The table below lists the minimum optical phonon frequency, elastic constant C33 and Young's modulus of 8 crystals that contain oxygen, calculated with SevenNet-l3i5 in SevenNet 0.13.0.

| crystal | structure | min. optical phonon at Γ (cm⁻¹) | C33 (GPa) | Young's modulus (GPa) |
|---|---|---|---|---|
| KNaTa2O6 | P4/mmm | −48.59 | 423 | 267 |
| Lu4Ti3O12 | R-3 | 56.82 | 161 | 218 |
| Ca2ZrSnO6 | P4/mmm | −219.05 | 303 | 206 |
| Sc2AlInO6 | P-6m2 | −62.91 | 234 | 171 |
| Ca3MnO4 | P4/mmm | 79.06 | 191 | 165 |
| ZrAl2PbO6 | P-3m1 | 52.75 | 284 | 132 |
| BaAlGaO3F2 | P-62c | −37.27 | 143 | 105 |
| CaRuSeO2 | P4/mmm | −154.98 | 138 | 89 |

Of all entries, Ca3MnO4 has the highest minimum optical phonon frequency (79.06 cm⁻¹) and Ca2ZrSnO6 the lowest (−219.05 cm⁻¹). The minimum optical phonon frequency and the elastic constant C33 show no clear relation in this table. Split the table into the 3 crystals that contain calcium and the rest. The mean minimum optical phonon frequency is −98.32 cm⁻¹ for the first group and −7.84 cm⁻¹ for the second.

The table of phonon frequencies should be read with one convention in mind: a negative value marks an imaginary frequency. Where such a value occurs, the structure is not stable in this form.